## Calculated values of surface energy and mean nearest-neighbour distance for films with (11-20) faces

Calculations with PET-MAD-S 1.6 in UPET were made for 7 films with (11-20) faces, and the surface energy and mean nearest-neighbour distance obtained from them are listed below.

| crystal | crystal structure | film | surface energy (J/m²) | mean nearest-neighbour distance (Å) |
|---|---|---|---|---|
| Nb2C(11-20) | CdI2 type | 7.8 Å | 3.29 | 2.1230 |
| AlCu(11-20) | R-3m | 6.9 Å | 1.39 | 2.5226 |
| CaSi2(11-20) | CdI2 type | 7.8 Å | 0.78 | 2.6160 |
| Ga5As4P(11-20) | R3m | 7.9 Å | 0.70 | 2.4048 |
| InAlSb2(11-20) | P3m1 | 4.5 Å | 0.43 | 2.6595 |
| Ga2InSb2P(11-20) | P3m1 | 8.7 Å | 0.41 | 2.5300 |
| HgZnTe2(11-20) | P3m1 | 4.4 Å | 0.19 | 2.6227 |

Of all the crystals listed, Nb2C(11-20) had the highest surface energy and HgZnTe2(11-20) the lowest. Crystals with a higher surface energy tended to have a smaller mean nearest-neighbour distance. This did not hold for AlCu(11-20) and Ga5As4P(11-20). The surface energy of AlCu(11-20) was higher (1.39 J/m² against 0.70 J/m²), while its mean nearest-neighbour distance was larger (2.5226 Å against 2.4048 Å).